Table of transverse speed of sound, elastic constant C11, shear modulus and elastic constant C44 for crystals that contain nitrogen

This table contains 12 crystals that contain nitrogen together with their transverse speed of sound, elastic constant C11, shear modulus and elastic constant C44, each calculated with MACE-MPA-0 as implemented in MACE.

\begin{tabular}{lrrrr}
\hline
crystal & transverse speed of sound (km/s) & C11 (GPa) & shear modulus (GPa) & C44 (GPa) \\
\hline
MoN (NiAs type) & 2.60 & 470.78 & 60.2 & 47.66 \\
Nb4VN5 (I4/mmm) & 3.39 & 387.44 & 88.8 & 54.44 \\
Sc2AlGa3N6 (P31m) & 3.83 & 244.80 & 67.5 & 62.15 \\
Sc5Al2N7 (I-4m2) & 3.78 & 263.77 & 47.7 & 66.20 \\
ZrTa2N3 (I4/mmm) & 3.02 & 508.17 & 109.0 & 77.72 \\
HfIn3N4 (Pm-3m) & 2.74 & 235.93 & 69.8 & 80.22 \\
AlGa5N6 (R3) & 4.31 & 312.66 & 102.6 & 84.76 \\
TaCrWN3 (P3m1) & 3.07 & 477.69 & 120.9 & 90.36 \\
HfCr5CN5 (P3m1) & 3.87 & 364.45 & 120.6 & 130.10 \\
Zr2TiN3 (P-3m1) & 4.43 & 423.75 & 130.4 & 143.97 \\
HfTi2Nb2N5 (R3m) & 3.84 & 444.72 & 123.1 & 166.79 \\
TaMo3N4 (P-3m1) & 4.20 & 658.75 & 188.1 & 167.60 \\
\hline
\end{tabular}

The transverse speed of sound tends to increase with the elastic constant C44: crystals whose elastic constant C44 is higher mostly have a higher transverse speed of sound. Although the elastic constant C44 of HfIn3N4 (80.22 GPa) is higher than that of Nb4VN5 (54.44 GPa), the transverse speed of sound of HfIn3N4 (2.74 km/s) is lower than that of Nb4VN5 (3.39 km/s). The highest transverse speed of sound in the table is found for Zr2TiN3, with 4.43 km/s. The lowest transverse speed of sound is that of MoN, with 2.60 km/s.